**Table of densities of states near the Fermi level for crystals of space group R-3m**

Listed here are densities of states near the Fermi level for 10 crystals of space group R-3m. They were obtained from calculations with PySCF at the PBE level. The input structures were relaxed with PBEsol prior to this work. The mean atomic mass requires no calculation beyond the formula of each crystal.

| crystal | DOS within 0.2 eV of the Fermi level (states/eV per atom) | mean atomic mass (u) |
|---|---|---|
| NbW | 1.108 | 138 |
| Rh4SnAs | 0.569 | 101 |
| Rh4SiAs | 0.514 | 86 |
| InCu | 0.401 | 89 |
| Rh4SbAs | 0.397 | 101 |
| Rh4AsP | 0.336 | 86 |
| Cd2TeS | 0.244 | 96 |
| SiSn | 0.223 | 73 |
| GeP3 | 0.214 | 41 |
| Zn6AsP3 | 0.148 | 56 |

NbW has the highest density of states near the Fermi level in this set (1.108 states/eV per atom). The lowest value is that of Zn6AsP3 (0.148 states/eV per atom). In general, the density of states near the Fermi level is higher where the mean atomic mass is higher. The relation is a tendency, not a rule.

The tendency does not hold for Cd2TeS compared with Rh4SiAs. With a higher mean atomic mass (96 u, against 86 u for Rh4SiAs), Cd2TeS has a lower density of states near the Fermi level, 0.244 states/eV per atom against 0.514 states/eV per atom. A mean density of states near the Fermi level of 0.233 states/eV per atom is found for the 3 crystals that contain phosphorus, and one of 0.494 states/eV per atom for the rest.